Density of states near the Fermi level, defect formation energy and outward shift of the neighbours of point defects in crystals that contain silicon

This table gives density of states near the Fermi level, defect formation energy and outward shift of the neighbours for 16 point defects in crystals that contain silicon. Calculations done in the unnamed plane-wave code at the PBE level.

```
crystal     crystal structure                                                               defect  DOS within 0.4 eV of the Fermi level (states/eV per atom)  defect formation energy (eV)  mean outward shift of neighbours (Å)
Si2GeSnC2                P3m1                    Si-on-Ge antisite (site 2 of 2), cell of 36 atoms                                                       0.11                        −0.298                                   0.0
Si2GeC                 Pmn2_1                                   Ge-on-C antisite, cell of 32 atoms                                                       0.17                         0.590                                   0.3
Ni5Pt3Si8                  Cm                    Si-on-Ni antisite (site 2 of 4), cell of 32 atoms                                                       0.30                         2.475                                   0.1
TaSiC2                 P6_3mc                     Si-on-C antisite (3-fold site), cell of 32 atoms                                                       0.35                         1.711                                   0.1
CoNiSi4                  R-3m                                  Si-on-Co antisite, cell of 36 atoms                                                       0.28                         3.381                                   0.1
VSi2                   P6_422                                   V-on-Si antisite, cell of 27 atoms                                                       0.49                         2.548                                   0.0
VWSi2Ge2                 Amm2                                   Ge-on-V antisite, cell of 36 atoms                                                       0.34                         3.980                                   0.1
HfTi7Si8                   Pm                           Ti vacancy (site 6 of 7), cell of 31 atoms                                                       0.48                         3.294                                  −0.1
Pt3IrSi4                   Pm                           Si vacancy (site 4 of 4), cell of 31 atoms                                                       0.25                         1.690                                   0.0
TiSi                     Cmmm                                  Si-on-Ti antisite, cell of 32 atoms                                                       0.62                         0.239                                   0.0
Ni3PtSi4               Pmc2_1                    Ni-on-Si antisite (site 3 of 4), cell of 32 atoms                                                       0.36                         1.049                                   0.0
Co3NiSi8                 Pmmm                           Co vacancy (site 2 of 2), cell of 23 atoms                                                       0.26                         2.518                                  −0.1
Ni2PdPtSi4                 Pm                                  Ni-on-Pd antisite, cell of 32 atoms                                                       0.31                        −0.017                                  −0.1
ZrTi3Si4               Cmc2_1                           Si vacancy (site 2 of 3), cell of 31 atoms                                                       0.54                         2.706                                   0.0
Ti2CoNiSi8               Cmmm                                  Si-on-Ti antisite, cell of 24 atoms                                                       0.42                         3.535                                   0.0
ZrCo2Si2                 Fmmm  Co vacancy, −1% biaxial strain in the (110) plane, cell of 24 atoms                                                       0.58                         1.369                                  −0.3
```

Largest value of defect formation energy is for the Ge-on-V antisite in VWSi2Ge2 (3.980 eV). Smallest is for the Si-on-Ge antisite in Si2GeSnC2 (−0.298 eV). Density of states near the Fermi level shows no clear dependence on defect formation energy in these rows.

Only neutral defects are considered. Atoms are exchanged with the pure elements.